Numerical experiment: bulk modulus and density of crystals that contain aluminium

The following table gives the bulk modulus and density of 14 crystals that contain aluminium. The values are results of EAM calculations carried out in LAMMPS 22 Jul 2025.

```
crystal             bulk modulus (GPa)  density (g/cm³)
Al7Ni (C2/m)                      87.6             3.38
Al5Co (P4/mmm)                    81.7             3.43
Al4Cu (R-3m)                      86.0             3.62
Al7Ag (R-3m)                      83.9             3.71
Al3Ni (Cu3Au type)               142.5             4.22
Ti7Al4Ag3 (P4mm)                  82.6             5.19
AlAg (P-3m1)                      92.4             6.57
AlCuAg (Imma)                    100.5             6.80
AlCoNi (P3m1)                    186.5             6.83
AlCoCu2 (R3m)                     87.6             6.91
Al2CuAg2 (C2/m)                  122.6             6.94
AlFe3Co4 (Im-3m)                 168.6             7.64
AlCu2Ag2 (R3m)                   110.3             8.11
Al2CoPd6 (Cm)                    155.0             9.40
```

AlCoNi shows the highest bulk modulus in the table (186.5 GPa), Al5Co the lowest (81.7 GPa). Sorting the table by density shows the bulk modulus increasing for the most part. AlCoCu2 and Al3Ni do not fit the pattern. With 6.91 g/cm³, AlCoCu2 has a higher density than Al3Ni with 4.22 g/cm³, yet the bulk modulus of AlCoCu2 (87.6 GPa) is lower than that of Al3Ni (142.5 GPa). The same holds for AlCu2Ag2 relative to AlCoNi. Its density is higher (8.11 g/cm³ against 6.83 g/cm³), while its bulk modulus is lower (110.3 GPa against 186.5 GPa). A mean bulk modulus of 135.9 GPa is found for the 5 crystals that contain cobalt, and of 100.9 GPa for the rest. AlCoNi and Al2CuAg2 are close in density, at 6.83 g/cm³ and 6.94 g/cm³, yet distinctly apart in bulk modulus, at 186.5 GPa and 122.6 GPa.